## Density, mean nearest-neighbour distance and formation energy computed for crystals of space group P-3m1

The table lists the density, mean nearest-neighbour distance and formation energy of 13 crystals of space group P-3m1, as calculated with PET-OMAD-S in UPET 0.3.1. Unlike the other values, the mean atomic mass is obtained from the formula alone.

```
crystal   density (g/cm³)  mean nearest-neighbour distance (Å)  formation energy (eV/atom)  mean atomic mass (u)
ZrTi                5.905                               2.9080                      0.0525                 69.55
IrRu               17.825                               2.6334                     −0.0097                146.64
SrMg2Si2            2.508                               2.8067                     −0.0576                 38.48
La2ScTl9           11.309                               3.2689                     −0.2725                180.18
La2ScIn9            7.614                               3.1849                     −0.4257                113.01
Y3ZnTl2             8.301                               3.1255                     −0.4348                123.48
Y3In2Ag             6.745                               3.1399                     −0.4733                100.70
La2ScGa9            6.657                               2.8705                     −0.4841                 79.19
CsCu3S2             4.103                               2.3794                     −0.5058                 64.61
SrMg2N2             3.829                               2.2724                     −0.8108                 32.85
HfTi2C2N            8.255                               2.1680                     −1.2947                 52.04
Cs2RbI3             4.581                               3.8351                     −1.6374                122.00
ScAlN2              4.271                               2.1217                     −1.6706                 24.99
```

Crystals with a larger mean nearest-neighbour distance tend to have a higher mean atomic mass as well. This does not hold for Y3In2Ag and IrRu. The mean nearest-neighbour distance of Y3In2Ag is larger, 3.1399 Å against 2.6334 Å, while its mean atomic mass is lower, 100.70 u against 146.64 u. The tendency is likewise not followed by SrMg2Si2 when compared with CsCu3S2. With 2.8067 Å against 2.3794 Å, the mean nearest-neighbour distance of SrMg2Si2 is larger, while its mean atomic mass of 38.48 u is lower than the mean atomic mass of 64.61 u found for CsCu3S2. In the series La2ScGa9 2.8705 Å, La2ScIn9 3.1849 Å, La2ScTl9 3.2689 Å, one element moves down its group at each step, and the mean nearest-neighbour distance rises each time.